**A table of formation energy, band gap, density and lattice parameter a for crystals of space group I4/m that contain oxygen**

For 9 crystals of space group I4/m that contain oxygen, formation energy, band gap, density and lattice parameter a were computed with the unnamed code at the r2SCAN+D3(BJ) level and are collected below.

| crystal | formation energy (eV/atom) | band gap (eV) | density (g/cm³) | a (Å) |
|---|---|---|---|---|
| Sr2HfSnO6 | −3.13 | 5.1 | 7.1 | 5.70 |
| Sr4CaO5 | −3.08 | 3.9 | 4.8 | 8.01 |
| Ca2ZrTiO6 | −3.52 | 3.4 | 4.3 | 5.49 |
| Sr2ZrTiO6 | −3.56 | 3.1 | 5.3 | 5.62 |
| Sr2MgMoO6 | −2.95 | 2.6 | 5.3 | 5.54 |
| ZnAl2SiO6 | −2.15 | 2.6 | 4.0 | 5.57 |
| Sr2ZnMoO6 | −2.63 | 2.5 | 5.8 | 5.54 |
| Sc2ZnSiO6 | −2.90 | 2.5 | 4.8 | 5.17 |
| ZnIn2SiO6 | −1.92 | 1.2 | 6.8 | 5.35 |

Crystals with a larger lattice parameter a tend to have a larger band gap as well. This does not hold for ZnAl2SiO6 and Ca2ZrTiO6: ZnAl2SiO6 has the larger lattice parameter a (5.57 Å against 5.49 Å), but its band gap is smaller (2.6 eV against 3.4 eV). Lattice parameters a range from 5.17 Å for Sc2ZnSiO6 to 8.01 Å for Sr4CaO5.